# Films that contain oxygen, calculated minimum direct gap and ionisation energy

The minimum direct gap and ionisation energy of 8 films that contain oxygen were calculated with HSE06@PBE, using GPAW 26.7.0, and are given in the table. Relaxation of the structures was done earlier, with PBEsol.

\begin{tabular}{lrrrr}
\hline
crystal & crystal structure & film & minimum direct gap (eV) & ionisation energy (eV) \\
\hline
MgZn2SnO4(010) & – & 11 Å, Sn at the surface & 3.2 & 6.10 \\
ZrO2(101) & – & 15 Å, O at the surface & 5.8 & 7.99 \\
MgZr2O5(001) & Cmcm & 15.6 Å & 5.5 & 6.61 \\
Zr3Hf2O10(001) & – & 8 Å, Hf at the surface & 5.1 & 6.55 \\
Hf3Sn3Se4O8(010) & – & 7 Å, Se at the surface & 1.8 & 6.27 \\
TaInO4(001) & – & 8 Å, O at the surface & 4.3 & 7.84 \\
Ga2O3(0001) & – & 9 Å, Ga at the surface & 4.7 & 8.24 \\
Mg3Zn2O5(010) & Immm & 4.2 Å & 4.0 & 6.54 \\
\hline
\end{tabular}

- Minimum direct gap tends to be larger where ionisation energy is higher.
- One exception: the ionisation energy of TaInO4(001) is higher than that of Zr3Hf2O10(001), 7.84 eV against 6.55 eV, yet its minimum direct gap, 4.3 eV, is smaller than 5.1 eV.
- The ionisation energy of Ga2O3(0001), 8.24 eV, is the highest in the table. That of MgZn2SnO4(010), 6.10 eV, is the lowest.
- The 3 crystals that contain magnesium have a mean ionisation energy of 6.42 eV, the rest 7.38 eV.